The table below lists the band gap, effective electron mass and mean nearest-neighbour distance of 16 crystals of two elements, all calculated with PBEsol in SIESTA.

| crystal | structure | band gap (eV) | electron mass (mₑ) | mean nearest-neighbour distance (Å) |
|---|---|---|---|---|
| Li2O | antifluorite | 4.89 | 0.55 | 2.0068 |
| LiI | wurtzite | 4.47 | 0.33 | 2.7695 |
| RbBr | rock salt | 4.35 | 0.36 | 3.3905 |
| HfO2 | I4_1/amd | 4.34 | 0.58 | 2.0515 |
| Si3N4 | I-43d | 3.86 | 0.60 | 1.7519 |
| HfO2 | fluorite | 3.74 | 0.84 | 2.1814 |
| ZrO2 | P2_1/c | 3.49 | 1.37 | 2.0873 |
| TiO2 | P6_422 | 3.44 | 1.14 | 1.8036 |
| TiO2 | I4_1/amd | 2.03 | 0.54 | 1.9289 |
| GaP | zinc blende | 1.54 | 0.30 | 2.3713 |
| ZnTe | wurtzite | 1.30 | 0.09 | 2.6554 |
| CdS | zinc blende | 1.19 | 0.12 | 2.5347 |
| TiO2 | fluorite | 1.09 | 0.66 | 2.0734 |
| CdSe | zinc blende | 0.62 | 0.06 | 2.6435 |
| Mg3As2 | Pn-3m | 0.53 | 0.08 | 2.6849 |
| Si4Ge | R3m | 0.46 | 0.27 | 2.3720 |

There is an inverse tendency here: a larger effective electron mass usually comes with a smaller mean nearest-neighbour distance. HfO2 (fluorite) does not fit this tendency: its effective electron mass is larger than that of TiO2 (I4_1/amd) (0.84 mₑ against 0.54 mₑ), yet its mean nearest-neighbour distance is larger (2.1814 Å against 1.9289 Å). No crystal in the table exceeds ZrO2 in effective electron mass, which reaches 1.37 mₑ there, and none falls below CdSe, at 0.06 mₑ.